Volume per atom and lattice parameter c across a set of crystals of space group P4_2/mnm

Here we look at 9 crystals of space group P4_2/mnm. For each one, the volume per atom and lattice parameter c were computed with LDA, using CP2K, and the results are collected in the table. Calculations with LDA usually give volumes slightly below the measured ones, which leads to densities slightly above them.

| crystal | volume per atom (Å³) | c (Å) |
|---|---|---|
| GeO2 | 9.1 | 2.8526 |
| TiO2 | 10.1 | 2.9220 |
| AlN | 10.6 | 3.0774 |
| GaN | 11.8 | 3.1692 |
| SnO2 | 11.7 | 3.1877 |
| ZrO2 | 12.4 | 3.2254 |
| MgO | 12.3 | 3.2631 |
| BiO2 | 15.2 | 3.5443 |
| ScN | 14.0 | 3.6410 |

Start by finding the ends of the range. BiO2 has the largest volume per atom in the table, 15.2 Å³, and GeO2 has the smallest volume per atom, 9.1 Å³. A crystal with a larger volume per atom will, more often than not, also have a larger lattice parameter c. The trend breaks for GaN and SnO2: GaN has a larger volume per atom (11.8 Å³, against 11.7 Å³ for SnO2), but the lattice parameter c of GaN is smaller, at 3.1692 Å against 3.1877 Å.